Here are 18 point defects in crystals that contain fluorine with their gap between filled and empty levels and maximum atomic spin moment, all calculated with PBE in CP2K 2026.2. These values use structures that I first relax with PBEsol.

```
crystal     crystal structure                                             defect  gap between filled and empty levels (eV)  max. spin moment of an atom (μB)
Mn3NiF8                  P2/m  Ni-on-Mn antisite (site 2 of 2), cell of 24 atoms                                      0.97                              4.86
Fe2TeSO8F2                 C2                         Mg-doped, cell of 28 atoms                                      0.58                              4.14
CrF2                   P2_1/c   6.25% O, −1.2% biaxial strain in the (100) plane                                      0.14                              4.04
RbVF3        cubic perovskite                         Sn-doped, cell of 40 atoms                                      1.39                              3.02
NaF                 rock salt                         Co-doped, cell of 32 atoms                                      0.00                              2.02
Nb2Ag2N3F3                 C2                                             25% Co                                      0.42                              1.98
CaF2                 fluorite                   O interstitial, cell of 49 atoms                                      1.25                              1.64
ZrPbS2F2                    –         Zr-on-Pb antisite, sheet, cell of 24 atoms                                      0.00                              1.49
GaF3                     R-3c                                            4.17% S                                      1.46                              0.93
SrCdF4                   R-3m                          S-doped, cell of 24 atoms                                      0.98                              0.92
SnF2                 P4_12_12                                           12.5% In                                      0.41                              0.86
Rb4TiPtF12              P-3m1          F vacancy (5-fold site), cell of 35 atoms                                      1.10                              0.71
Cs2PtF6                 Fm-3m                                            4.17% O                                      0.00                              0.66
Tl2SiF6                 Fm-3m                       Tl vacancy, cell of 35 atoms                                      0.02                              0.60
RbKAl2F8                 Cmmm                   F interstitial, cell of 25 atoms                                      1.19                              0.60
PbF2                     Immm   6.25% O, +1.6% biaxial strain in the (110) plane                                      0.23                              0.51
BaBrF                  P4/nmm                        F vacancy, cell of 23 atoms                                      0.60                              0.28
CsRbNiF6                F-43m                         Ba-doped, cell of 36 atoms                                      0.00                              0.20
```

The gap between filled and empty levels tells you little about the maximum atomic spin moment here. The two show no clear link in this table.